Values of maximum atomic spin moment, distance to the site's neighbours and maximum gap near the Fermi level for 7 tellurium-doped crystals. They were calculated in VASP with r2SCAN.

| crystal | crystal structure | defect | max. spin moment of an atom (μB) | mean distance to neighbours (Å) | max. gap near the Fermi level (eV) |
|---|---|---|---|---|---|
| Na4AgCl5 | Immm | Te-doped, cell of 30 atoms | 0.28 | 2.9294 | 2.32 |
| KBr | CsCl type | Te-doped, cell of 32 atoms | 0.41 | 3.5530 | 3.59 |
| KNa3I4 | Pm-3m | Te-doped, cell of 32 atoms | 0.42 | 3.3452 | 3.46 |
| SrClF | P4/nmm | Te-doped, cell of 24 atoms | 0.43 | 3.4411 | 4.38 |
| NaCa2TlI6 | Amm2 | Te-doped, cell of 30 atoms | 0.43 | 3.2700 | 2.78 |
| Cs2NaLaCl6 | Fm-3m | Te-doped, cell of 30 atoms | 0.47 | 3.1068 | 3.31 |
| CaCl2 | Pnnm | Te-doped, cell of 24 atoms | 0.47 | 3.0715 | 3.01 |

The distance to the site's neighbours of Te-doped KBr is 3.5530 Å, the largest here. The distance to the site's neighbours of Te-doped Na4AgCl5 is 2.9294 Å, the smallest here. There is a tendency here. Crystals with a larger maximum gap near the Fermi level usually have a larger distance to the site's neighbours. Compare Te-doped SrClF with Te-doped KBr. Te-doped SrClF has the larger maximum gap near the Fermi level (4.38 eV against 3.59 eV), but its distance to the site's neighbours is smaller (3.4411 Å against 3.5530 Å). Crystals that contain chlorine number 4. On average their distance to the site's neighbours is 3.1372 Å. For the remaining crystals it is 3.3894 Å.